The density of states near the Fermi level, distance to the site's neighbours and change in volume per atom of 11 point defects in crystals that contain nitrogen are listed in the table below. All values were calculated at the rev-vdW-DF2 level with CP2K 2026.2.

| crystal | crystal structure | defect | DOS within 0.4 eV of the Fermi level (states/eV per atom) | mean distance to neighbours (Å) | change in volume (%) |
|---|---|---|---|---|---|
| Al2Ga4PN5 | P3m1 | 5% O | 0.1 | 2.033 | 0.8 |
| TaNb3N4 | P-6m2 | W-doped, cell of 32 atoms | 0.1 | 2.193 | -0.4 |
| NbWCN | P3m1 | 11.1% Ta | 0.2 | 2.229 | -0.1 |
| ZrAlMoN3 | I4mm | 16.7% S | 0.4 | 2.326 | 8.4 |
| TaVN2 | P-6 | 11.1% Sb | 0.3 | 2.343 | 2.3 |
| HfN | rock salt | 12.5% Cd | 0.3 | 2.355 | 2.6 |
| HfTi2N3 | Immm | 16.7% P | 0.4 | 2.421 | 10.7 |
| Ta2NbN3 | P-6 | 25% Bi | 0.3 | 2.428 | 5.9 |
| HfTi3N2 | Amm2 | 16.7% Sn | 0.6 | 2.467 | 4.9 |
| ZrTi3NbN5 | I4mm | 10% S | 0.4 | 2.554 | 11.2 |
| HfTi4CN4 | R3m | 25% Se | 0.4 | 2.667 | 14.6 |

- A tendency for the change in volume per atom to be larger in crystals whose distance to the site's neighbours is larger can be seen in the table.
- An exception is found for HfN with 12.5% Cd and ZrAlMoN3 with 16.7% S. The distance to the site's neighbours of HfN with 12.5% Cd is larger (2.355 Å against 2.326 Å), yet its change in volume per atom is smaller (2.6 % against 8.4 %).
- The trend is not followed by HfTi3N2 with 16.7% Sn and HfTi2N3 with 16.7% P either. With 2.467 Å, HfTi3N2 with 16.7% Sn has the larger distance to the site's neighbours of the two (compared with 2.421 Å for HfTi2N3 with 16.7% P), but its change in volume per atom of 4.9 % is smaller than that of HfTi2N3 with 16.7% P, 10.7 %.
- Of all entries, HfTi4CN4 with 25% Se shows the largest distance to the site's neighbours (2.667 Å) and Al2Ga4PN5 with 5% O the smallest (2.033 Å).